**Properties of films that contain arsenic: band gap and surface energy**

Listed here are band gap and surface energy for 19 films that contain arsenic. The values were obtained from calculations with PBEsol in the unnamed code.

```
crystal             crystal structure    film  band gap (eV)  surface energy (J/m²)
Ag3AsS4(100)                   Pmn2_1   7.7 Å          1.379                  0.304
In2SbAs(11-20)                    R3m   4.5 Å          1.249                  0.382
KHgAs(11-20)                 P6_3/mmc   4.5 Å          1.099                  0.386
In2BAs3(100)                     Imm2   3.9 Å          1.155                  0.411
GaInAs2(11-20)                   P3m1   8.3 Å          1.243                  0.472
CdGeAs2(110)                    I-42d   4.2 Å          0.973                  0.487
Ga3Sb2As(110)                  Cmc2_1   8.3 Å          1.072                  0.497
Sr2As(100)                     I4/mmm  11.9 Å          0.000                  0.503
Ga3In3Sb2As4(010)                  Cm   6.4 Å          0.000                  0.585
Al3InAs4(010)                      Cm   8.2 Å          1.548                  0.636
Ga4BSb2As3(11-20)                 R3m   6.0 Å          0.000                  0.676
Ba2ZnAsN(010)                  P2_1/m   8.3 Å          0.787                  0.764
BeSnAs2(110)                    I-42d  11.9 Å          0.280                  0.848
Ca3Ag3SbAs2(10-10)              P-62m  18.7 Å          0.000                  0.998
BaCr2As2(101)                  I4/mmm  11.4 Å          0.000                  1.108
EuMnCoAs2(100)                  I-4m2   7.9 Å          0.000                  1.472
Nb2As3P(010)                       Cm   8.3 Å          0.000                  1.842
HfMoAs2(010)                     Imm2   7.1 Å          0.000                  1.906
FeAs2(100)                       Pnnm   7.9 Å          0.000                  2.362
```

Where the band gap is larger, the surface energy is usually lower. An exception is seen for Al3InAs4(010) and KHgAs(11-20): Al3InAs4(010) has the larger band gap of the two (1.548 eV against 1.099 eV), yet its surface energy is higher (0.636 J/m² against 0.386 J/m²). FeAs2(100) shows the highest surface energy of the table and Ag3AsS4(100) the lowest.